# Volume per atom and degree of spin polarisation near the Fermi level for a set of crystals that contain platinum

Here we collect calculated values of the volume per atom and degree of spin polarisation near the Fermi level for 7 crystals that contain platinum. Every value comes from HSEsol calculations run in the unnamed plane-wave code.

| crystal | volume per atom (Å³) | degree of spin polarisation (%) |
|---|---|---|
| Fe3Pt (Cu3Au type) | 13.10 | 77.6 |
| Co3Pt (Cu3Au type) | 12.17 | 60.5 |
| Fe2NiPt5 (I4/mmm) | 13.94 | 34.7 |
| Fe2PtSn (F-43m) | 14.76 | 25.2 |
| Fe2PdPt5 (I4/mmm) | 14.31 | 21.8 |
| Fe2CoPt5 (I4/mmm) | 14.03 | 3.6 |
| MnFe2Pt5 (I4/mmm) | 14.44 | 1.0 |

- For the degree of spin polarisation near the Fermi level, the extremes are Fe3Pt (77.6 %) and MnFe2Pt5 (1.0 %), the former being the highest and the latter the lowest.
- The degree of spin polarisation near the Fermi level and the volume per atom tend to move in opposite directions: a higher degree of spin polarisation near the Fermi level mostly goes with a smaller volume per atom.
- The trend does not hold for Fe2PtSn and Fe2CoPt5. Although the degree of spin polarisation near the Fermi level of Fe2PtSn is higher (25.2 % against 3.6 %), its volume per atom of 14.76 Å³ is larger than the 14.03 Å³ of Fe2CoPt5.